What follows is a table of 9 crystals with the rock-salt structure that contain nitrogen together with their Young's modulus, heat capacity at 300 K and longitudinal speed of sound, each value calculated with PET-OMAD-S in UPET.

| crystal | Young's modulus (GPa) | isobaric heat capacity at 300 K (J/(K·mol of atoms)) | longitudinal speed of sound (km/s) |
|---|---|---|---|
| InN | 250.96 | 21.9 | 5.988 |
| ScN | 379.63 | 18.9 | 9.634 |
| ZrN | 339.08 | 19.9 | 7.513 |
| GaN | 384.67 | 20.5 | 7.827 |
| LuN | 325.76 | 21.9 | 5.269 |
| TiN | 417.11 | 18.5 | 9.546 |
| HfN | 398.38 | 19.7 | 5.822 |
| YN | 289.49 | 21.1 | 7.301 |
| AlN | 514.39 | 16.4 | 11.554 |

The series TiN 18.5 J/(K·mol of atoms), ZrN 19.9 J/(K·mol of atoms), HfN 19.7 J/(K·mol of atoms) differs in a single element that descends one group, but along it the heat capacity at 300 K does not move consistently in either direction. Across the table, crystals with a higher Young's modulus mostly have a lower heat capacity at 300 K, although the link is not strict. Not every pair fits the tendency. The Young's modulus of GaN (384.67 GPa) is higher than that of ScN (379.63 GPa), but the heat capacity at 300 K of GaN, 20.5 J/(K·mol of atoms), is higher than the 18.9 J/(K·mol of atoms) found for ScN.